# Calculated maximum zone-centre phonon frequency without LO shift and minimum optical phonon frequency of crystals of space group P-3m1

The following values of maximum zone-centre phonon frequency without LO shift and minimum optical phonon frequency for 8 crystals of space group P-3m1 are calculated, not measured. The calculations used PET-MAD-S 1.6 as implemented in UPET 0.3.1.

| crystal | max. phonon at Γ, no LO shift (cm⁻¹) | min. optical phonon at Γ (cm⁻¹) |
|---|---|---|
| Rb4PdPtC4 | 1810 | 39 |
| Al6Cu2Ru | 315 | 91 |
| Cs2NaCl3 | 183 | 44 |
| Rb4NbGaF12 | 667 | 46 |
| LaAl2Ge2 | 296 | 94 |
| Rb4VGaF12 | 696 | 46 |
| Rb4TaGaF12 | 676 | 47 |
| Sn3TeS2 | 186 | -66 |

The minimum optical phonon frequency ranges from -66 cm⁻¹ for Sn3TeS2 to 94 cm⁻¹ for LaAl2Ge2. The minimum optical phonon frequency and the maximum zone-centre phonon frequency without LO shift do not appear to be related in any consistent way here. Imaginary frequencies are listed here as negative numbers, and any such entry means that this form of the structure is not stable.